The table gives Young's modulus, mean nearest-neighbour distance and density for 10 crystals that contain selenium, calculated with Stillinger-Weber in LAMMPS.

```json
[
  {"crystal": "Hg4Se3S", "structure": "P3m1", "Young's modulus (GPa)": 54, "mean nearest-neighbour distance (Å)": 2.594, "density (g/cm³)": 8.135},
  {"crystal": "Hg4TeSeS2", "structure": "Cm", "Young's modulus (GPa)": 51, "mean nearest-neighbour distance (Å)": 2.581, "density (g/cm³)": 8.023},
  {"crystal": "Zn2Hg4Te3Se2S", "structure": "Pm", "Young's modulus (GPa)": 48, "mean nearest-neighbour distance (Å)": 2.568, "density (g/cm³)": 7.370},
  {"crystal": "Cd4Hg4Te7Se", "structure": "P3m1", "Young's modulus (GPa)": 47, "mean nearest-neighbour distance (Å)": 2.746, "density (g/cm³)": 6.990},
  {"crystal": "Zn2Cd4Te4SeS", "structure": "C2", "Young's modulus (GPa)": 61, "mean nearest-neighbour distance (Å)": 2.615, "density (g/cm³)": 5.665},
  {"crystal": "Zn4Cd6Te3SeS6", "structure": "P1", "Young's modulus (GPa)": 82, "mean nearest-neighbour distance (Å)": 2.478, "density (g/cm³)": 5.192},
  {"crystal": "Zn8Te4SeS3", "structure": "I-4m2", "Young's modulus (GPa)": 89, "mean nearest-neighbour distance (Å)": 2.458, "density (g/cm³)": 5.106},
  {"crystal": "Zn4Cd2Se3S3", "structure": "Cm", "Young's modulus (GPa)": 91, "mean nearest-neighbour distance (Å)": 2.419, "density (g/cm³)": 4.954},
  {"crystal": "Zn6Cd2Te2SeS5", "structure": "Cmm2", "Young's modulus (GPa)": 91, "mean nearest-neighbour distance (Å)": 2.441, "density (g/cm³)": 4.878},
  {"crystal": "Zn4TeSeS2", "structure": "Amm2", "Young's modulus (GPa)": 93, "mean nearest-neighbour distance (Å)": 2.420, "density (g/cm³)": 4.822}
]
```

Cd4Hg4Te7Se has the largest mean nearest-neighbour distance in the table, 2.746 Å. The smallest belongs to Zn4Cd2Se3S3, with 2.419 Å. Young's modulus and mean nearest-neighbour distance tend to move in opposite directions in this table. The tendency fails for Zn2Cd4Te4SeS and Zn2Hg4Te3Se2S: Young's modulus 61 GPa against 48 GPa, mean nearest-neighbour distance 2.615 Å against 2.568 Å. The crystal with the higher Young's modulus, Zn2Cd4Te4SeS, has the larger mean nearest-neighbour distance.